# Data set: Fermi velocity and lattice parameter a of crystals of space group I4/mmm that contain gold

Included here are 14 crystals of space group I4/mmm that contain gold, each with its Fermi velocity and lattice parameter a. The calculations were carried out in VASP at the r2SCAN level.

| crystal | mean Fermi velocity (×10⁵ m/s) | a (Å) |
|---|---|---|
| AlAu2 | 12.34 | 3.333 |
| MnAu2 | 8.69 | 3.388 |
| GaAu2 | 10.79 | 3.400 |
| MgAu2 | 11.53 | 3.436 |
| TiAu2 | 3.29 | 3.436 |
| Au | 14.59 | 3.507 |
| ScAu2 | 6.06 | 3.545 |
| ZrAu2 | 2.57 | 3.578 |
| LuAu2 | 7.55 | 3.661 |
| LiAu3 | 11.42 | 3.972 |
| Cu2AgAu | 11.70 | 4.052 |
| Au3Pd | 9.78 | 4.127 |
| Au3Sn | 9.74 | 4.334 |
| CaAu3 | 9.68 | 4.375 |

The Fermi velocity of a crystal here gives little indication of its lattice parameter a. Across the set, Fermi velocity ranges from 2.57 ×10⁵ m/s for ZrAu2 to 14.59 ×10⁵ m/s for Au.